For 16 crystals of two elements I calculated the linear thermal expansion coefficient at 300 K, elastic constant C12 and Grüneisen parameter with PET-OMAD-S, using UPET 0.3.1. The results are in the table.

```
crystal     structure  linear thermal expansion at 300 K (×10⁻⁶/K)  C12 (GPa)  Grüneisen parameter at 300 K
LiMg          WC type                                         27.3         26                         1.083
K2Te     antifluorite                                         24.1          8                         1.048
SrSi2        I4_1/amd                                         21.1         32                         1.960
LiPd        CsCl type                                         19.9         68                         1.745
Cu2Au     cubic Laves                                         18.4        140                         2.937
InAg3      Cu3Au type                                         15.9         86                         1.954
MgPt          WC type                                         12.4        102                         1.788
WSi           WC type                                         10.8        144                         2.676
ScPd3      Cu3Au type                                         10.0        120                         1.704
Ni4Mo            I4/m                                          9.4        168                         1.910
NbSi2          P6_422                                          8.2         58                         1.566
FeTe2            Pa-3                                          8.0         50                         1.340
CdAs2          I4_122                                          6.8         34                         0.512
RuS2             Pa-3                                          6.7         60                         1.468
OsTe2            Pa-3                                          6.2         68                         1.376
Si3Ge            P3m1                                          1.8         55                         0.263
```

The lowest elastic constant C12 belonged to K2Te (8 GPa) and the highest elastic constant C12 to Ni4Mo (168 GPa). Crystals with a higher elastic constant C12 mostly had a larger Grüneisen parameter as well. This did not hold for OsTe2 compared with SrSi2. With a higher elastic constant C12 of 68 GPa against 32 GPa, OsTe2 still had a smaller Grüneisen parameter, 1.376 against 1.960. Taking only the 3 crystals that contain tellurium, I got a mean elastic constant C12 of 42 GPa. The others gave a mean of 84 GPa.